# Table of mean nearest-neighbour distance and surface energy for films that contain titanium

Calculated mean nearest-neighbour distance and surface energy are given for 9 films that contain titanium. The calculations used PET-OMAD-S and were run in UPET.

```
crystal        crystal structure    film  mean nearest-neighbour distance (Å)  surface energy (J/m²)
TiNbC2(10-10)               R-3m   5.4 Å                                2.017                  3.927
Ti2C(11-20)                 R-3m   4.6 Å                                2.035                  2.914
Ti2InC(11-20)           P6_3/mmc   7.8 Å                                2.269                  2.346
TiPtSi2(010)              P2_1/m   7.4 Å                                2.434                  1.833
TiVSi4(010)                 Amm2   6.9 Å                                2.446                  2.017
Ti2InNi2(100)           P4_2/mnm  10.3 Å                                2.480                  1.943
TiRu(110)              CsCl type   8.6 Å                                2.573                  2.615
YTi2Ga4(101)              I4/mmm  12.5 Å                                2.639                  1.367
TiZnTe4(100)                P2/m   5.9 Å                                2.690                  0.181
```

Crystals with a larger mean nearest-neighbour distance tend to have a lower surface energy, though not in every case. A counterexample is TiRu(110) against TiPtSi2(010): its mean nearest-neighbour distance is larger (2.573 Å against 2.434 Å), but its surface energy of 2.615 J/m² is higher than the 1.833 J/m² of TiPtSi2(010).